Formation energy, bulk modulus, shear modulus and Debye temperature across crystals that contain strontium

Here are 18 crystals that contain strontium. We calculated their formation energy, bulk modulus, shear modulus and Debye temperature with LDA, using GPAW.

| crystal | formation energy (eV/atom) | bulk modulus (GPa) | shear modulus (GPa) | elastic Debye temperature (K) |
|---|---|---|---|---|
| SrTiO3 (cubic perovskite) | -3.5362 | 201.1 | 124.5 | 709.65 |
| SrGeO3 (cubic perovskite) | -2.6105 | 203.5 | 141.6 | 700.17 |
| Sr2TiSnO6 (Fm-3m) | -3.0565 | 186.2 | 107.2 | 609.61 |
| BaSrZrTiO6 (F-43m) | -3.5823 | 187.1 | 108.2 | 602.66 |
| SrCaO2 (R-3m) | -3.1681 | 113.4 | 71.7 | 537.31 |
| SrMgO2 (R-3m) | -2.8658 | 123.5 | 64.4 | 524.90 |
| SrHfO3 (cubic perovskite) | -3.6780 | 187.9 | 109.4 | 522.64 |
| Sr2ZrPbO6 (P4/mmm) | -2.8055 | 159.6 | 81.2 | 477.31 |
| SrCaRu4P4 (Cmmm) | -0.9692 | 108.6 | 82.9 | 455.47 |
| SrO (rock salt) | -3.0667 | 103.7 | 63.7 | 452.82 |
| BaSr3Li4P4 (C2/m) | -1.0246 | 50.4 | 38.5 | 389.54 |
| SrCaFe4As4 (Cmmm) | -0.6620 | 95.9 | 59.6 | 389.31 |
| BaSrLi2P2 (Imm2) | -0.9985 | 48.6 | 35.8 | 362.41 |
| Ba3SrLi4P4 (C2/m) | -0.9842 | 47.4 | 34.2 | 342.54 |
| SrClF (P4/nmm) | -3.5344 | 63.8 | 30.6 | 336.70 |
| SrLiAs (P-6m2) | -0.9923 | 45.1 | 31.1 | 319.26 |
| SrCu2Se2 (I4/mmm) | -0.8546 | 75.7 | 25.4 | 247.46 |
| Sr2Hg (I4/mmm) | -0.4500 | 24.9 | 15.3 | 162.49 |

- The Debye temperature runs from 162.49 K for Sr2Hg up to 709.65 K for SrTiO3.
- Put the shear modulus next to the Debye temperature. Mostly, when one goes up, so does the other.
- The trend isn't perfect. Compare SrCaRu4P4 with SrMgO2. Shear modulus: 82.9 GPa and 64.4 GPa. Debye temperature: 455.47 K and 524.90 K. So SrCaRu4P4 has the higher shear modulus, but its Debye temperature is lower.
- Split the table. The 9 crystals that contain oxygen have a mean Debye temperature of 570.79 K. The others have 333.91 K.